## Calculated volume per atom, band gap, Fermi velocity and elastic constant C11 for crystals that contain zinc

Below, volume per atom, band gap, Fermi velocity and elastic constant C11 for 13 crystals that contain zinc. All of it was calculated in Quantum ESPRESSO at the PBEsol level.

| crystal | volume per atom (Å³) | band gap (eV) | mean Fermi velocity (×10⁵ m/s) | C11 (GPa) |
|---|---|---|---|---|
| BaZn (CsCl type) | 31.410 | 0.00 | 6.34 | 46.27 |
| NbZn3 (Cu3Au type) | 14.499 | 0.00 | 5.55 | 223.62 |
| ScZn2 (I4/mmm) | 16.269 | 0.00 | 4.43 | 116.56 |
| ZnIn (CsCl type) | 20.137 | 0.00 | 15.54 | 50.53 |
| ZrZnCu2 (Heusler) | 14.266 | 0.00 | 5.62 | 182.59 |
| Zn2Pb (antifluorite) | 22.794 | 0.00 | 10.63 | 38.85 |
| ZnCoRuGe (F-43m) | 12.288 | 0.00 | 5.53 | 319.57 |
| ZnNiAu2 (P4/mmm) | 14.342 | 0.00 | 5.20 | 234.23 |
| LiZn (Fd-3m) | 13.796 | 0.00 | 10.20 | 67.91 |
| HfZnCu2 (Heusler) | 14.055 | 0.00 | 6.16 | 181.80 |
| ZrZnAg2 (Heusler) | 17.173 | 0.00 | 5.77 | 136.59 |
| ZnNi3 (Cu3Au type) | 10.888 | 0.00 | 2.44 | 249.63 |
| ZrZn3 (Cu3Au type) | 15.962 | 0.00 | 4.35 | 149.08 |

ZnCoRuGe has the highest elastic constant C11 in the table, 319.57 GPa, while Zn2Pb has the lowest, 38.85 GPa. Crystals with a larger volume per atom tend to have a lower elastic constant C11, though not in every case. The trend fails for NbZn3 and LiZn. NbZn3 leads in volume per atom, 14.499 Å³ to 13.796 Å³, and yet its elastic constant C11 of 223.62 GPa is higher than the 67.91 GPa of LiZn.